Films with (110) faces that contain phosphorus: electron affinity and band gap

Each row gives electron affinity and band gap for one of 16 films with (110) faces that contain phosphorus. The values come from PBEsol calculations in Quantum ESPRESSO 7.5.

```
crystal	crystal structure	film	electron affinity (eV)	band gap (eV)
BP(110)	zinc blende	19.2 Å	5.2	0.27
Al7As5P2(110)	–	14 Å, P at the surface	4.7	0.71
AlP(110)	zinc blende	15.5 Å	4.6	1.11
In3As2P(110)	–	13 Å, P at the surface	4.4	0.55
Al2SbP(110)	–	9 Å, P at the surface	4.4	0.71
Ga5As3P2(110)	–	10 Å, P at the surface	4.4	0.72
In5As3P2(110)	–	11 Å, P at the surface	4.4	0.64
Ga5As2P3(110)	–	10 Å, As at the surface	4.3	0.72
Ga2AsP(110)	–	8 Å, P at the surface	4.2	1.06
In5As2P3(110)	–	10 Å, As at the surface	4.1	0.86
In2AsP(110)	I-42d	8.5 Å	4.0	1.04
In5Sb2P3(110)	–	10 Å, Sb at the surface	4.0	0.25
Ga3AsP2(110)	Cmc2_1	3.8 Å	3.7	2.04
ScPO4(110)	I4_1/amd	9.3 Å	3.6	4.28
AlPO4(110)	C222_1	10.2 Å	3.0	5.14
NaPN2(110)	I-42d	8.8 Å	2.3	2.94
```

The band gap ranges from 0.25 eV for In5Sb2P3(110) to 5.14 eV for AlPO4(110). A larger band gap tends to go with a smaller electron affinity. This is a tendency, not a strict rule. Compare AlP(110) with In5Sb2P3(110). The band gap is 1.11 eV for AlP(110) and 0.25 eV for In5Sb2P3(110). The electron affinity is 4.6 eV for AlP(110) and 4.0 eV for In5Sb2P3(110), so AlP(110) has the larger electron affinity despite its larger band gap.